### Table of lattice parameters a for crystals of space group P-62m that contain silicon

We look at 7 crystals of space group P-62m that contain silicon in this table. The lattice parameters a were calculated with HISS, using the unnamed code. The column for mean atomic mass needs no calculation. The formula gives it directly.

```
crystal,mean atomic mass (u),a (Å)
HfMoSi,101,7.05
ZrTiSi,56,6.97
HfTiSi,85,6.93
TaMoSi,102,6.88
NbMoSi,72,6.87
TiNbSi,56,6.73
TiTaSi,86,6.71
```

HfMoSi has the largest lattice parameter a in the table, at 7.05 Å. TiTaSi has the smallest lattice parameter a, at 6.71 Å. There is no clear link between the lattice parameter a and the mean atomic mass here.